For 16 crystals that contain niobium, the effective hole mass, mean nearest-neighbour distance and density were calculated with r2SCAN using the unnamed code, and the results are gathered in the following table.

\begin{tabular}{lrrrr}
\hline
crystal & structure & hole mass (mₑ) & mean nearest-neighbour distance (Å) & density (g/cm³) \\
\hline
Nb2O5 & Pmmn & 2.1 & 1.86 & 4.495 \\
Ta2NbSbO10 & Pmm2 & 1.8 & 1.93 & 7.034 \\
Nb2Pd3S8 & Pbam & 0.8 & 2.36 & 4.666 \\
LiNbS3 & R3c & 0.8 & 2.35 & 3.335 \\
NbAu3Se4 & P-43m & 0.4 & 2.54 & 7.452 \\
Ta2NbPO10 & Pm & 1.9 & 1.76 & 5.902 \\
Sr2NbBiO6 & Amm2 & 1.5 & 2.03 & 4.129 \\
NbBiO4 & P-4m2 & 0.7 & 2.12 & 8.123 \\
BaNbSbO6 & P312 & 2.0 & 2.07 & 5.229 \\
Nb2MoO8 & Cmm2 & 2.3 & 1.84 & 4.415 \\
NbVO5 & Cm & 2.2 & 1.76 & 4.052 \\
MgNb2Pb3O9 & P-3m1 & 0.5 & 2.13 & 8.242 \\
Li2NbVO6 & P4/m & 1.8 & 1.97 & 4.051 \\
NbInO4 & Cmmm & 1.9 & 2.00 & 6.086 \\
NbBiO4 & Cmc2\_1 & 1.5 & 2.01 & 7.282 \\
NbBiO4 & Pnna & 2.5 & 1.95 & 7.240 \\
\hline
\end{tabular}

- Within this set, NbBiO4 (Pnna) has the largest effective hole mass, at 2.5 mₑ, whereas NbAu3Se4 has the smallest effective hole mass, at 0.4 mₑ.
- In most cases, a crystal whose mean nearest-neighbour distance is larger than that of another has the smaller effective hole mass of the two, though some pairs depart from this pattern.
- The comparison between NbBiO4 (Pnna) and Ta2NbPO10 does not fit this picture. The mean nearest-neighbour distance of NbBiO4 (Pnna) is 1.95 Å, larger than the 1.76 Å of Ta2NbPO10, but the effective hole mass of NbBiO4 (Pnna) is larger, at 2.5 mₑ compared with 1.9 mₑ.
- For the 13 crystals that contain oxygen, the effective hole mass averages 1.7 mₑ, whereas for the remaining crystals it averages 0.7 mₑ.